For 8 crystals of space group Pm, minimum direct gaps were calculated with RPBE using GPAW. The results are given below. Prior to these calculations, all structures were relaxed with LDA. The mean atomic mass is not a calculated result. It follows directly from the chemical formula.

```
crystal      mean atomic mass (u)  minimum direct gap (eV)
Zn5CdHg2Te8                   116                      0.8
Al2In2SbAs3                    79                      0.6
GaIn7As2P6                     76                      0.7
AlIn7As2P6                     73                      0.9
In7BAs2P6                      72                      0.3
Zn5CdHg2S8                     69                      1.3
Al2In2As3P                     67                      1.1
YAlGa2N4                       39                      2.3
```

Minimum direct gap ranges from 0.3 eV for In7BAs2P6 to 2.3 eV for YAlGa2N4. Crystals with a larger minimum direct gap mostly have a lower mean atomic mass.

The tendency does not hold for Zn5CdHg2Te8 compared with In7BAs2P6. Although the minimum direct gap of Zn5CdHg2Te8 is larger (0.8 eV against 0.3 eV), its mean atomic mass, 116 u, is higher than the 72 u of In7BAs2P6. Splitting the table into the 5 crystals that contain indium and the remainder gives mean minimum direct gaps of 0.7 eV and 1.5 eV, respectively.